## Point defects in crystals that contain oxygen: change in volume per atom, distance to the site's neighbours and density of states near the Fermi level

For 9 point defects in crystals that contain oxygen, the table gives the change in volume per atom, distance to the site's neighbours and density of states near the Fermi level as calculated with vdW-DF-cx using SIESTA.

\begin{tabular}{lrrrrr}
\hline
crystal & crystal structure & defect & change in volume (\%) & mean distance to neighbours (Å) & DOS within 0.4 eV of the Fermi level (states/eV per atom) \\
\hline
Ir3WO8 & Cmmm & P-doped, cell of 24 atoms & 4.129 & 2.1184 & 0.40 \\
IrO2 & P4\_2/mnm & Ca-doped, cell of 24 atoms & 3.745 & 2.1564 & 0.53 \\
ZnCuO2 & R3m & 14.3\% In & 2.814 & 2.0943 & 0.58 \\
Ba2TiRuO6 & P4/mmm & 16.7\% H & 1.760 & 1.9755 & 0.29 \\
LiInO & P4/mmm & F-doped, cell of 24 atoms & 1.378 & 2.2831 & 0.15 \\
LiO8 & C2/m & N-doped, cell of 36 atoms & 1.187 & 1.1752 & 0.26 \\
GaAgSO & Pmm2 & 12.5\% Cl & 1.070 & 2.6626 & 0.09 \\
TaIrO4 & Pmn2\_1 & V-doped, cell of 24 atoms & -1.443 & 2.0230 & 0.36 \\
SnO & P4/nmm & 12.5\% Sb & -3.454 & 2.1717 & 0.14 \\
\hline
\end{tabular}

Where the density of states near the Fermi level is higher, the change in volume per atom is usually larger as well. V-doped TaIrO4 runs against this: its density of states near the Fermi level is higher than that of F-doped LiInO (0.36 states/eV per atom against 0.15 states/eV per atom), yet its change in volume per atom is smaller (-1.443 % against 1.378 %).